## Crystals that contain sulfur, effective hole mass, minimum direct gap, mean nearest-neighbour distance and minimum optical phonon frequency

Values for effective hole mass, minimum direct gap, mean nearest-neighbour distance and minimum optical phonon frequency of 15 crystals that contain sulfur come from PBE+D3(BJ) calculations run in GPAW.

| crystal | hole mass (mₑ) | minimum direct gap (eV) | mean nearest-neighbour distance (Å) | min. optical phonon at Γ (cm⁻¹) |
|---|---|---|---|---|
| Cu2WSe2S2 (P2) | 0.8 | 1.409 | 2.30 | 77.0 |
| Zn2SeS (P-4m2) | 0.3 | 1.646 | 2.37 | 75.2 |
| HfPtSe2S2 (Pm) | 0.7 | 0.725 | 2.48 | 74.3 |
| HfPtSe3S (Cm) | 0.5 | 0.955 | 2.51 | 71.0 |
| NbSeSBr2 (P-1) | 2.1 | 1.340 | 2.46 | 68.7 |
| Ga4SeS3 (Cm) | 0.3 | 1.228 | 2.38 | 65.2 |
| Hf3SeS5 (P31m) | 0.6 | 1.461 | 2.55 | 56.7 |
| Sc2Zn2S5 (P-3m1) | 1.0 | 1.729 | 2.49 | 49.8 |
| AlInS3 (Cm) | 0.8 | 1.927 | 2.40 | 44.1 |
| Bi2S3 (R-3m) | 0.3 | 0.525 | 2.78 | 43.6 |
| Zr2SeS3 (P3m1) | 0.3 | 1.006 | 2.57 | 32.3 |
| WSeS (P6_3mc) | 0.7 | 1.721 | 2.45 | 28.4 |
| ZrPtS4 (P3m1) | 1.1 | 1.146 | 2.47 | 27.4 |
| Ga4SeS3 (P3m1) | 0.3 | 1.337 | 2.39 | 21.9 |
| Ga3InSeS3 (P3m1) | 0.3 | 1.116 | 2.43 | 21.3 |

Cu2WSe2S2 has the highest minimum optical phonon frequency (77.0 cm⁻¹), Ga3InSeS3 the lowest (21.3 cm⁻¹). The minimum optical phonon frequency says little about the effective hole mass here. Split the table: the 3 crystals that contain hafnium average 67.3 cm⁻¹ in minimum optical phonon frequency, the others 46.2 cm⁻¹.